Using FLEUR MaX-R8.1 with LDA, I obtained band gap and effective electron mass for 8 crystals that contain yttrium. These are listed in the table. The crystal structures were relaxed beforehand with r2SCAN. The mean atomic mass is given by the formula and was not part of the calculations.

\begin{tabular}{lrrr}
\hline
crystal & mean atomic mass (u) & band gap (eV) & electron mass (mₑ) \\
\hline
LaYAl2O6 (R32) & 37.8 & 4.4 & 1.2 \\
La2YAl3O9 (P-3m1) & 39.4 & 3.2 & 0.5 \\
LiYO2 (P6\_3/mmc) & 32.0 & 3.3 & 0.5 \\
LiYRhSb (F-43m) & 80.1 & 0.8 & 0.4 \\
YTlSe2 (I4/mcm) & 112.8 & 1.3 & 0.4 \\
YSc2InN4 (I4/mmm) & 43.7 & 0.6 & 0.3 \\
YGaN2 (P3m1) & 46.7 & 0.9 & 0.1 \\
YIn2N3 (C2/c) & 60.1 & 0.9 & 0.1 \\
\hline
\end{tabular}

The mean effective electron mass is 0.7 mₑ for the 3 crystals that contain oxygen and 0.3 mₑ for those that do not. On the whole, a larger effective electron mass goes with a larger band gap in this table. An exception is LiYRhSb: its effective electron mass (0.4 mₑ) is larger than that of YGaN2 (0.1 mₑ), yet its band gap (0.8 eV) is smaller than that of YGaN2 (0.9 eV).